## Maximum shift of a host atom and defect formation energy across a set of point defects in crystals that contain magnesium

Using VASP at the PBEsol level, we computed the maximum shift of a host atom and defect formation energy of 13 point defects in crystals that contain magnesium. The table collects these results.

```
crystal,crystal structure,defect,max. shift of a host atom (Å),defect formation energy (eV)
MgSe2O5,Pbcn,"Mg interstitial, cell of 33 atoms",1.2,-1.616
MgTe,wurtzite,"O interstitial, cell of 37 atoms",0.9,-1.456
Mg3CdF8,P2/m,"F vacancy (site 4 of 4), cell of 23 atoms",0.6,6.278
CaMg5Te6,Cm,"Te vacancy (site 2 of 6), cell of 23 atoms",0.6,3.266
Mg3Sb2,P-3m1,"F interstitial, cell of 31 atoms",0.5,-3.430
MgSe,rock salt,"Mg interstitial, cell of 33 atoms",0.4,6.170
MgI2,–,"Mg-on-I antisite, sheet, cell of 36 atoms",0.3,8.169
MgZn4O5,Imm2,"Zn vacancy (site 2 of 2), cell of 29 atoms",0.2,5.635
MgCO3,R-3c,"O vacancy, cell of 29 atoms",0.2,5.225
Mg3ZnO4,R-3m,"Mg vacancy (site 2 of 2), cell of 31 atoms",0.1,8.350
YMg2,P6_3/mmc,"Mg vacancy (site 1 of 2), cell of 35 atoms",0.1,1.164
Mg,fcc,"O interstitial, cell of 28 atoms",0.1,-4.103
MgZnO2,P-3m1,"Mg-on-Zn antisite (site 1 of 2), cell of 48 atoms",0.0,-2.934
```

Knowing the maximum shift of a host atom of a crystal here tells us little about its defect formation energy. The maximum shift of a host atom is largest for the Mg interstitial in MgSe2O5, at 1.2 Å, and smallest for the Mg-on-Zn antisite in MgZnO2, at 0.0 Å. Split the table into the 3 crystals that contain zinc and the rest. The mean maximum shift of a host atom is 0.1 Å in the first group and 0.5 Å in the second.

We treat the defects as neutral, and the defect energies are given for exchange of atoms with the pure elements.